The table lists the substitution energy and distance to the site's neighbours of 10 boron-doped crystals. All values were calculated with MACE-MPA-0 in MACE 0.3.16.

\begin{tabular}{lrrrr}
\hline
crystal & crystal structure & defect & substitution energy (eV) & mean distance to neighbours (Å) \\
\hline
Mg2SiGeN4 & P2\_1 & B-doped, cell of 32 atoms & 2.87 & 1.636 \\
TaSiC2 & R3m & B-doped, cell of 28 atoms & 1.97 & 1.759 \\
SiC & wurtzite & B-doped, +1.5\% biaxial strain in the (0001) plane, cell of 36 atoms & 1.60 & 1.939 \\
ZnS & zinc blende & B-doped, cell of 54 atoms & 2.27 & 1.986 \\
SiGeO4 & Cmmm & B-doped, cell of 24 atoms & 4.35 & 1.987 \\
SiGe6 & R3m & B-doped, cell of 42 atoms & 1.32 & 2.182 \\
ZrHfN2 & Pm & B-doped, cell of 24 atoms & 1.88 & 2.309 \\
Zr2AlC & P6\_3/mmc & B-doped, cell of 32 atoms & 0.95 & 2.340 \\
ZnCdTe2 & P3m1 & B-doped, +1.5\% biaxial strain in the (0001) plane, cell of 36 atoms & 3.14 & 2.363 \\
La3GaO & Pm-3m & B-doped, cell of 40 atoms & 6.98 & 2.536 \\
\hline
\end{tabular}

No consistent relation between the distance to the site's neighbours and the substitution energy appears in this set. Of all entries, B-doped La3GaO has the highest substitution energy: 6.98 eV. At the other end is B-doped Zr2AlC, with 0.95 eV.

Defect energies here are for neutral defects. Atoms are exchanged with the pure elements.